This table covers 8 crystals of four elements. For each, it gives the Young's modulus, Debye temperature and formation energy, calculated with MACE-MPA-0 in MACE 0.3.16.

| crystal | Young's modulus (GPa) | elastic Debye temperature (K) | formation energy (eV/atom) |
|---|---|---|---|
| TiSn3Te4S4 (C2/m) | 30.9 | 166.42 | -0.434 |
| Bi2SbAs5Te6 (Pm) | 36.9 | 156.75 | -0.045 |
| NaLi5MnCl8 (Immm) | 41.9 | 334.34 | -1.769 |
| Zn4Te2SeS (P2/m) | 70.4 | 250.85 | -0.303 |
| Sc3Zr3FeTe2 (Amm2) | 94.5 | 290.81 | -0.587 |
| AlCoCuRu (F-43m) | 182.6 | 414.04 | -0.118 |
| Ba2HfNbO6 (Fm-3m) | 204.0 | 448.75 | -3.194 |
| TiTaNb2Re4 (P2/m) | 305.9 | 366.41 | -0.212 |

- In most cases, a higher Debye temperature goes with a higher Young's modulus.
- An exception is TiSn3Te4S4. Its Debye temperature of 166.42 K is higher than the 156.75 K of Bi2SbAs5Te6. Its Young's modulus of 30.9 GPa is lower than the 36.9 GPa of Bi2SbAs5Te6.
- On average, the Debye temperature is 216.21 K for the 4 crystals that contain tellurium. For the rest, it is 390.88 K.